Calculated values: mean nearest-neighbour distance and formation energy of crystals that contain nitrogen

We calculated the mean nearest-neighbour distance and formation energy of 15 crystals that contain nitrogen with SevenNet-l3i5 in SevenNet. The table collects the results. The mean atomic mass follows from the formula and is not a calculated result.

| crystal | structure | mean nearest-neighbour distance (Å) | formation energy (eV/atom) | mean atomic mass (u) |
|---|---|---|---|---|
| HfN | NiAs type | 2.271 | −1.76 | 96.2 |
| ZrHfN2 | C2 | 2.251 | −1.76 | 74.4 |
| ZrHf2TiN4 | P4mm | 2.197 | −1.74 | 69.0 |
| ZrRuN | P4/nmm | 2.044 | 0.03 | 68.8 |
| HfMo2CN2 | I4/mmm | 2.175 | −0.54 | 68.4 |
| NbMoN2 | P-6m2 | 2.171 | −0.59 | 54.2 |
| ZrMo3CN3 | P3m1 | 2.195 | −0.55 | 54.1 |
| CdGeN2 | R3m | 1.948 | 0.30 | 53.3 |
| ZrNbCN | P4/mmm | 2.271 | −1.11 | 52.5 |
| NbCrCN | P4/mmm | 2.145 | −0.35 | 42.7 |
| Sc3InN4 | C2/m | 2.264 | −1.38 | 38.2 |
| Ge2N2O | Imm2 | 1.807 | −0.55 | 37.9 |
| Y2ScBN4 | I4/mmm | 2.025 | −0.72 | 36.2 |
| Sc5InN6 | Cmmm | 2.251 | −1.56 | 35.3 |
| Mg2ZnAl2Si3N8 | Pm | 1.824 | −1.03 | 22.8 |

In general, the formation energy is lower for crystals whose mean nearest-neighbour distance is larger. Against this tendency, HfMo2CN2 has a larger mean nearest-neighbour distance than Mg2ZnAl2Si3N8 (2.175 Å and 1.824 Å) and still a higher formation energy (−0.54 eV/atom and −1.03 eV/atom). ZrHf2TiN4 and ZrMo3CN3 have nearly the same mean nearest-neighbour distance (2.197 Å and 2.195 Å) but clearly different values of formation energy (−1.74 eV/atom and −0.55 eV/atom).